This table collects calculated mean nearest-neighbour distance, Fermi velocity and formation energy for 8 crystals of space group R3m, obtained with optB88-vdW in CP2K 2026.2. The column for mean atomic mass follows from the formula of each crystal and does not depend on the calculations.

| crystal | mean nearest-neighbour distance (Å) | mean Fermi velocity (×10⁵ m/s) | formation energy (eV/atom) | mean atomic mass (u) |
|---|---|---|---|---|
| ZrTaCN | 2.23 | 7.4 | -1.340 | 74.55 |
| NbAlSiC | 2.26 | 5.7 | -0.204 | 40.00 |
| TiVCN | 2.09 | 4.1 | -1.232 | 31.21 |
| HfVCN | 2.16 | 3.8 | -1.244 | 63.86 |
| ZrVCN | 2.17 | 3.8 | -1.147 | 42.05 |
| WSiC2 | 1.94 | 3.4 | 0.216 | 58.99 |
| ZrNbSiC | 2.37 | 3.1 | -0.578 | 56.06 |
| MoSiC2 | 1.94 | 3.0 | 0.221 | 37.01 |

The highest Fermi velocity belongs to ZrTaCN, at 7.4 ×10⁵ m/s, while MoSiC2 has the lowest, at 3.0 ×10⁵ m/s. Crystals with a higher Fermi velocity mostly have a lower formation energy. NbAlSiC and HfVCN break the pattern. The Fermi velocity is 5.7 ×10⁵ m/s for NbAlSiC and 3.8 ×10⁵ m/s for HfVCN, yet the formation energy of NbAlSiC, -0.204 eV/atom, is higher than the -1.244 eV/atom of HfVCN.